Defect formation energy, outward shift of the neighbours and maximum shift of a host atom of point defects in crystals that contain tin

Below are defect formation energy, outward shift of the neighbours and maximum shift of a host atom for 7 point defects in crystals that contain tin. Every value is a calculated result. The calculations used PET-OMat-S and were run in UPET 0.3.1.

| crystal | crystal structure | defect | defect formation energy (eV) | mean outward shift of neighbours (Å) | max. shift of a host atom (Å) |
|---|---|---|---|---|---|
| AuSn | Cmcm | Au-on-Sn antisite, −1.5% biaxial strain in the (11-20) plane, cell of 32 atoms | 0.723 | -0.02 | 0.130 |
| Si11Ge2Sn3 | R3m | Sn-on-Ge antisite (next to 1 Si and 3 Sn), cell of 48 atoms | 0.641 | 0.15 | 0.153 |
| Mg6HgSn | P4/mmm | Hg-on-Sn antisite, cell of 32 atoms | -0.095 | -0.02 | 0.028 |
| Ag2AuSn | P4/mmm | Sn-on-Au antisite, cell of 32 atoms | 0.589 | 0.06 | 0.097 |
| Ge7Sn | P3m1 | Sn-on-Ge antisite (site 2 of 7), cell of 32 atoms | 0.183 | 0.11 | 0.168 |
| Si13Sn | R3m | Sn-on-Si antisite (site 4 of 13), cell of 42 atoms | 0.553 | 0.17 | 0.177 |
| Sn3TeSe2 | P-3m1 | Sn vacancy (next to 3 Se and 3 Te), cell of 23 atoms | 0.645 | 0.08 | 0.153 |

Crystals with a larger outward shift of the neighbours mostly have a larger maximum shift of a host atom as well. The Sn-on-Ge antisite in Si11Ge2Sn3 and the Sn-on-Ge antisite in Ge7Sn are an example of an exception. Although the outward shift of the neighbours of the Sn-on-Ge antisite in Si11Ge2Sn3 is larger, at 0.15 Å against 0.11 Å, its maximum shift of a host atom is smaller, at 0.153 Å against 0.168 Å. Defect energies are given for atoms exchanged with the pure elements. The defects carry no charge.